## Table of computed maximum shift of a host atom and defect formation energy for point defects in crystals that contain sodium

This table gives calculated values of the maximum shift of a host atom and defect formation energy for 9 point defects in crystals that contain sodium. The calculations used MACE-MPA-0 and were carried out in MACE 0.3.16.

| crystal | crystal structure | defect | max. shift of a host atom (Å) | defect formation energy (eV) |
|---|---|---|---|---|
| NaInO2 | R-3m | Cu interstitial, cell of 29 atoms | 0.70 | 3.25 |
| NaAlI4 | Pnma | Na vacancy, cell of 23 atoms | 0.38 | 2.72 |
| NaCl | rock salt | Cu interstitial, cell of 33 atoms | 0.37 | 2.37 |
| NaBi | P4/mmm | Bi interstitial, cell of 33 atoms | 1.11 | 1.69 |
| Na4SnO4 | P-1 | Cu interstitial, cell of 37 atoms | 1.22 | 1.55 |
| Na2PtC2 | P-3m1 | Na interstitial, cell of 31 atoms | 0.39 | 0.13 |
| Na2PdC2 | P-3m1 | Na interstitial, cell of 31 atoms | 0.43 | 0.08 |
| NaLaNi4Si2 | P-6m2 | Na interstitial, cell of 33 atoms | 0.49 | -0.14 |
| NaAg2 | cubic Laves | O interstitial, cell of 25 atoms | 0.18 | -1.05 |

Of all the entries, the Cu interstitial in NaInO2 shows the highest defect formation energy (3.25 eV), while the O interstitial in NaAg2 shows the lowest defect formation energy (-1.05 eV). The values given here reveal no systematic dependence of the maximum shift of a host atom on the defect formation energy.

Energies are given for neutral defects, with the pure elements serving as the reference for atoms added or removed.